### Crystals that contain iron compared by formation energy and maximum atomic spin moment

Using PBE in GPAW 26.7.0, formation energy and maximum atomic spin moment were calculated for 13 crystals that contain iron, and the table gives the results. The mean atomic mass needs no calculation of the crystal, since the formula fixes it.

| crystal | structure | mean atomic mass (u) | formation energy (eV/atom) | max. spin moment of an atom (μB) |
|---|---|---|---|---|
| GaFe2Cu2Ag3 | Pmmm | 79.01 | 0.24 | 2.60 |
| AlGaFe4Co6 | I4/mmm | 56.14 | -0.19 | 2.81 |
| VFeO4 | Cmcm | 28.46 | -1.79 | 3.94 |
| CdFeTe2 | P-4m2 | 105.86 | -0.10 | 2.93 |
| Fe6Co2Ni3Pt | Pm | 68.67 | -0.05 | 2.70 |
| NaFeF3 | Cmcm | 27.17 | -2.22 | 3.56 |
| Mn2Fe3Ni4Pd | P4mm | 61.86 | -0.02 | 3.41 |
| ScFe3O6 | R3 | 30.85 | -1.78 | 3.78 |
| MnFe3 | C2/m | 55.62 | 0.05 | 1.78 |
| KTaFeBiO6 | P4mm | 58.09 | -1.56 | 3.59 |
| TlFe3S3 | P6_3/m | 66.87 | -0.37 | 1.96 |
| ZnFeRuGe | I4/mmm | 73.73 | -0.01 | 1.60 |
| FeSbAsS | P4/nmm | 71.15 | 0.17 | 1.96 |

In most cases, the formation energy is lower where the maximum atomic spin moment is larger. Against the trend, the formation energy of Mn2Fe3Ni4Pd (-0.02 eV/atom) is higher than that of TlFe3S3 (-0.37 eV/atom), even though the maximum atomic spin moment of Mn2Fe3Ni4Pd is larger, 3.41 μB against 1.96 μB. The same kind of exception occurs for GaFe2Cu2Ag3 against ZnFeRuGe. With 2.60 μB, GaFe2Cu2Ag3 has the larger maximum atomic spin moment of the two (1.60 μB for ZnFeRuGe), while its formation energy of 0.24 eV/atom is higher than the -0.01 eV/atom of ZnFeRuGe. VFeO4 shows the largest maximum atomic spin moment here (3.94 μB), ZnFeRuGe the smallest (1.60 μB).